### Formation energy, band gap and effective electron mass across a set of crystals of space group P-62m

In GPAW 26.7.0, with r2SCAN, the formation energy, band gap and effective electron mass were calculated for 9 crystals of space group P-62m, and the table reports the results.

```
crystal   formation energy (eV/atom)  band gap (eV)  electron mass (mₑ)
K5LiSe3                        −1.18           1.84               0.332
Cs5NaSe3                       −1.16           1.59               0.354
CsS                            −1.15           1.87               0.598
CsKS2                          −1.13           1.92               0.556
Rb5NaSe3                       −1.11           1.52               0.302
K5NaS3                         −1.10           1.89               0.349
K5NaTe3                        −1.04           1.56               0.278
K5CuSe3                        −1.01           0.89               0.294
NaCaP                          −0.96           1.75               0.322
```

Crystals with a larger band gap mostly have a larger effective electron mass as well. Compare K5LiSe3 and Cs5NaSe3. Although the band gap of K5LiSe3 is larger (1.84 eV against 1.59 eV), its effective electron mass (0.332 mₑ) is smaller than the 0.354 mₑ of Cs5NaSe3.